## Table of maximum atomic spin moments for crystals that contain calcium

The table below lists maximum atomic spin moments for 15 crystals that contain calcium. These are calculated values, obtained with r2SCAN using VASP. All structures used here come from an earlier relaxation with PBE+U. Keep in mind that the average atomic mass is simply worked out from the formula and involves no calculation of the crystal. Keep in mind that these results say nothing about whether each crystal can be made. Some of them exist only on paper.

<table>
<tr><th>crystal</th><th>structure</th><th>max. spin moment of an atom (μB)</th><th>mean atomic mass (u)</th></tr>
<tr><td>CaNb2V2O11</td><td>R-3m</td><td>0.00</td><td>31.49</td></tr>
<tr><td>Ca2VInO6</td><td>C2/m</td><td>0.00</td><td>34.19</td></tr>
<tr><td>Ca2VGe2O8</td><td>P4bm</td><td>1.02</td><td>31.10</td></tr>
<tr><td>Ca2NiB2O6</td><td>P2_1/c</td><td>1.66</td><td>23.31</td></tr>
<tr><td>Sr2Ca2Ni3F14</td><td>P-62m</td><td>1.76</td><td>33.21</td></tr>
<tr><td>Ca2CrAs2O9</td><td>P2_1/m</td><td>2.17</td><td>30.43</td></tr>
<tr><td>KCaCrO3</td><td>Cmce</td><td>2.69</td><td>29.86</td></tr>
<tr><td>Ca2CrIrO6</td><td>P-1</td><td>2.73</td><td>42.04</td></tr>
<tr><td>Ca3Cr2O6</td><td>I4/mmm</td><td>2.79</td><td>29.11</td></tr>
<tr><td>Ca2V2CrO8</td><td>C2/m</td><td>2.82</td><td>27.85</td></tr>
<tr><td>CaCrAg2F7</td><td>Ima2</td><td>2.87</td><td>40.07</td></tr>
<tr><td>SrCa3Fe2O6</td><td>Cm</td><td>3.54</td><td>34.63</td></tr>
<tr><td>Ca2MnAlO5</td><td>Ima2</td><td>3.73</td><td>26.90</td></tr>
<tr><td>Ca2FePO6</td><td>Cmc2_1</td><td>4.04</td><td>26.30</td></tr>
<tr><td>Ca2NbFeO6</td><td>P2_1/m</td><td>4.09</td><td>32.49</td></tr>
</table>

Comparing the mean atomic mass with the maximum atomic spin moment across the table, no obvious trend shows up.